Listed are 14 films that contain oxygen with their ionisation energy, electron affinity and surface energy, each calculated with PBE in SIESTA.

| crystal | crystal structure | film | ionisation energy (eV) | electron affinity (eV) | surface energy (J/m²) |
|---|---|---|---|---|---|
| Ba2LaNbO6(010) | C2/m | 12.3 Å | 4.70 | 1.804 | 0.98 |
| Sr2HfTiO6(100) | I4/m | 8.5 Å | 5.78 | 2.888 | 1.13 |
| LiTaO3(11-20) | R3c | 7.8 Å | 6.82 | 3.821 | 1.35 |
| ZrHfO4(010) | P2_1/m | 3.6 Å | 6.12 | 2.434 | 0.87 |
| SiO2(001) | rutile | 12.1 Å | 6.65 | 4.409 | 2.80 |
| Mg3CdO4(010) | Cm | 8.4 Å | 5.39 | 3.418 | 1.19 |
| HfSnO4(100) | C2/m | 10.5 Å | 5.75 | 4.486 | 1.22 |
| BaTa2O6(100) | Pbam | 9.1 Å | 5.58 | 2.928 | 0.78 |
| Cu2GeO4(101) | I-42m | 4.1 Å | 6.89 | 6.789 | 0.59 |
| VMnO4(001) | P2_1/c | 7.3 Å | 6.03 | 5.794 | 0.97 |
| HfWO4(100) | Pmn2_1 | 4.6 Å | 2.38 | 2.322 | 1.71 |
| TaNbO5(010) | P2_1/m | 5.8 Å | 6.07 | 3.831 | 0.65 |
| Ga2O3(0001) | R-3c | 4.5 Å | 6.17 | 3.869 | 1.09 |
| LaNbSi2O8(100) | I-4m2 | 10.3 Å | 6.85 | 4.519 | 0.43 |

Crystals with a higher ionisation energy tend to have a larger electron affinity as well. An exception is LiTaO3(11-20): its ionisation energy is higher than that of VMnO4(001) (6.82 eV against 6.03 eV), yet its electron affinity is smaller (3.821 eV against 5.794 eV). Although the ionisation energy of ZrHfO4(010) (6.12 eV) is close to that of VMnO4(001) (6.03 eV), their electron affinity differs clearly: 2.434 eV against 5.794 eV.